Calculations with PBEsol+U in VASP supplied the effective electron masses of the 14 crystals that contain oxygen shown in the table. The calculations start from structures that had already been relaxed with r2SCAN. The mean atomic mass is not a calculated result but follows directly from the chemical formula.

| crystal | structure | electron mass (mₑ) | mean atomic mass (u) |
|---|---|---|---|
| SrZn2O3 | Immm | 0.273 | 44 |
| HfSn3O8 | C222 | 0.319 | 55 |
| HfTiPb2O6 | Amm2 | 0.329 | 74 |
| PbZrO3 | Amm2 | 0.346 | 69 |
| LuSc2BiO6 | P4/mmm | 0.447 | 57 |
| RbCuO | I4/mmm | 0.541 | 55 |
| KCuO | I4/mmm | 0.607 | 40 |
| Zr3HfO8 | C222 | 0.619 | 48 |
| SiCO4 | Imm2 | 0.680 | 17 |
| SnSiO4 | Imm2 | 0.724 | 35 |
| HfTi3O8 | C222 | 0.728 | 38 |
| TiRuO3 | R3c | 1.669 | 39 |
| Sr2HfTiO6 | Amm2 | 1.696 | 50 |
| HfSi3O8 | C222 | 2.009 | 33 |

On the whole, the effective electron mass falls as the mean atomic mass rises, though the trend admits exceptions. One departure from the trend concerns LuSc2BiO6 and SrZn2O3. The mean atomic mass is 57 u for LuSc2BiO6 and 44 u for SrZn2O3, while the effective electron mass is 0.447 mₑ and 0.273 mₑ respectively, so the effective electron mass of LuSc2BiO6 is larger. The effective electron mass ranges from 0.273 mₑ for SrZn2O3 to 2.009 mₑ for HfSi3O8.